# Computed mean nearest-neighbour distance, density of states near the Fermi level and work function of films with (11-20) faces

This table covers 16 films with (11-20) faces. The columns give mean nearest-neighbour distance, density of states near the Fermi level and work function, calculated with LDA using SIESTA.

\begin{tabular}{lrrrrr}
\hline
crystal & crystal structure & film & mean nearest-neighbour distance (Å) & DOS within 0.2 eV of the Fermi level (states/eV per atom) & work function (eV) \\
\hline
Mg(11-20) & R-3m & 9.6 Å & 3.095 & 0.5 & 3.138 \\
Sn2Bi3(11-20) & – & 12 Å, Sn at the surface & 2.994 & 0.6 & 4.149 \\
AuSn(11-20) & NiAs type & 4.3 Å & 2.738 & 0.4 & 4.180 \\
Ti(11-20) & hcp & 4.3 Å & 2.660 & 1.9 & 2.853 \\
LiIr(11-20) & WC type & 4.0 Å & 2.538 & 1.1 & 3.590 \\
NiPtTe2(11-20) & R3m & 5.8 Å & 2.493 & 0.8 & 4.965 \\
Al3Ir(11-20) & P6\_3/mmc & 8.6 Å & 2.470 & 0.3 & 4.536 \\
Ni3Cu2Pt(11-20) & – & 7 Å, Pt at the surface & 2.410 & 1.3 & 4.995 \\
Ni3Cu2Ru(11-20) & – & 7 Å, Ru at the surface & 2.409 & 1.4 & 4.523 \\
TiS(11-20) & WC type & 9.7 Å & 2.405 & 0.9 & 3.599 \\
NiCu(11-20) & – & 7 Å, Cu at the surface & 2.355 & 1.1 & 4.507 \\
CoNi(11-20) & WC type & 6.1 Å & 2.339 & 1.4 & 4.535 \\
VP(11-20) & NiAs type & 11.0 Å & 2.315 & 0.8 & 4.547 \\
Cd2NF(11-20) & R-3m & 3.5 Å & 2.194 & 0.4 & 4.648 \\
BaHfO2(11-20) & R3m & 7.3 Å & 2.113 & 0.6 & 1.413 \\
Ti2C(11-20) & R-3m & 4.6 Å & 2.032 & 1.0 & 2.899 \\
\hline
\end{tabular}

No clear pattern links the density of states near the Fermi level to the mean nearest-neighbour distance in this set. For the density of states near the Fermi level, Al3Ir(11-20) marks the low end of the table and Ti(11-20) the high end.